## Gap between filled and empty levels, outward shift of the neighbours and defect formation energy across a set of point defects in crystals that contain tin

Each row of the table is one of 7 point defects in crystals that contain tin, and the columns give the gap between filled and empty levels, outward shift of the neighbours and defect formation energy. These values were obtained by calculation with rev-vdW-DF2 in VASP.

| crystal | crystal structure | defect | gap between filled and empty levels (eV) | mean outward shift of neighbours (Å) | defect formation energy (eV) |
|---|---|---|---|---|---|
| GeSnO2 | P4/nmm | Sn-on-Ge antisite, cell of 32 atoms | 0.72 | 0.08 | -0.4 |
| SnPbO2 | P4mm | Sn-on-Pb antisite, cell of 32 atoms | 0.68 | -0.05 | -0.4 |
| PtSnSe2S2 | P3m1 | Pt-on-Sn antisite, cell of 24 atoms | 0.57 | -0.17 | -0.5 |
| GeSnTeS | R3m | Ge-on-Sn antisite, cell of 28 atoms | 0.42 | -0.16 | 0.5 |
| SnBiSbTe4 | R3m | Bi-on-Sb antisite, cell of 28 atoms | 0.25 | 0.05 | -0.3 |
| Ge3SnTe2Se2 | R3m | Ge-on-Te antisite (3-fold site), cell of 32 atoms | 0.00 | -0.30 | 1.3 |
| SnBiSbSe4 | R3m | Se-on-Bi antisite, cell of 28 atoms | 0.00 | 0.00 | 1.5 |

- Averaged over the 3 crystals that contain selenium, the gap between filled and empty levels is 0.19 eV, compared with 0.52 eV for the remaining crystals.
- Sort the rows by defect formation energy and the gap between filled and empty levels mostly drops as you go, so a higher defect formation energy usually means a smaller gap between filled and empty levels.
- The trend breaks for the Sn-on-Ge antisite in GeSnO2 and the Pt-on-Sn antisite in PtSnSe2S2: the Sn-on-Ge antisite in GeSnO2 has a higher defect formation energy (-0.4 eV, against -0.5 eV for the Pt-on-Sn antisite in PtSnSe2S2), but the gap between filled and empty levels of the Sn-on-Ge antisite in GeSnO2 is larger, at 0.72 eV against 0.57 eV.

Each defect is neutral, and its energy is for atoms exchanged with the pure elements.